**Table: linear thermal expansion coefficient at 300 K, transverse speed of sound, Grüneisen parameter and minimum optical phonon frequency for crystals of space group Cmmm**

This table lists the linear thermal expansion coefficient at 300 K, transverse speed of sound, Grüneisen parameter and minimum optical phonon frequency of 15 crystals of space group Cmmm. All values were calculated with PET-OMAD-S in UPET.

| crystal | linear thermal expansion at 300 K (×10⁻⁶/K) | transverse speed of sound (km/s) | Grüneisen parameter at 300 K | min. optical phonon at Γ (cm⁻¹) |
|---|---|---|---|---|
| Si2GeSnO8 | 4.87 | 5.050 | 1.2 | 147 |
| Al3Pd5 | 12.15 | 2.729 | 2.2 | 58 |
| TiAl3 | 9.60 | 4.026 | 1.2 | 137 |
| NbMo | 6.01 | 2.474 | 1.5 | 175 |
| WMo | 5.20 | 2.666 | 1.7 | 152 |
| TaW3 | 5.14 | 2.275 | 1.6 | 87 |
| Al3Pt5 | 11.22 | 2.217 | 2.6 | 45 |
| TiNbMo2 | 6.84 | 2.351 | 1.5 | 97 |
| Si3GeO8 | 4.57 | 6.226 | 1.2 | 185 |
| TiMo3 | 6.14 | 2.728 | 1.5 | 110 |
| ScAlIn2N4 | 12.83 | 4.047 | 2.6 | 90 |
| Al3Cu | 22.65 | 3.103 | 2.4 | 84 |
| Al3Ni5 | 11.41 | 3.596 | 1.8 | 135 |
| TiSi3O8 | 4.87 | 6.375 | 1.2 | 151 |
| Al3Ag | 19.15 | 2.507 | 2.1 | 92 |

In the series Al3Ni5 1.8, Al3Pd5 2.2, Al3Pt5 2.6, one element moves down its group. With each step the Grüneisen parameter gets larger. The linear thermal expansion coefficient at 300 K and the Grüneisen parameter tend to rise together in this table. A crystal with a larger linear thermal expansion coefficient at 300 K will most often have a larger Grüneisen parameter. A few may break the pattern. Not every pair follows the trend. For TiAl3 the linear thermal expansion coefficient at 300 K is 9.60 ×10⁻⁶/K and the Grüneisen parameter is 1.2. For TaW3 they are 5.14 ×10⁻⁶/K and 1.6. So TiAl3 has the larger linear thermal expansion coefficient at 300 K, but its Grüneisen parameter is smaller. Another exception is Al3Ag compared with Al3Pt5. The linear thermal expansion coefficient at 300 K of Al3Ag is larger (19.15 ×10⁻⁶/K vs. 11.22 ×10⁻⁶/K). Its Grüneisen parameter, however, is smaller (2.1 vs. 2.6). Split the table in two. The 7 crystals that contain aluminium have a mean Grüneisen parameter of 2.1. The others have a mean of 1.4. A similar linear thermal expansion coefficient at 300 K does not mean a similar Grüneisen parameter. Al3Pt5 and Al3Ni5 show this. The linear thermal expansion coefficient at 300 K is 11.22 ×10⁻⁶/K against 11.41 ×10⁻⁶/K, but the Grüneisen parameter is 2.6 against 1.8.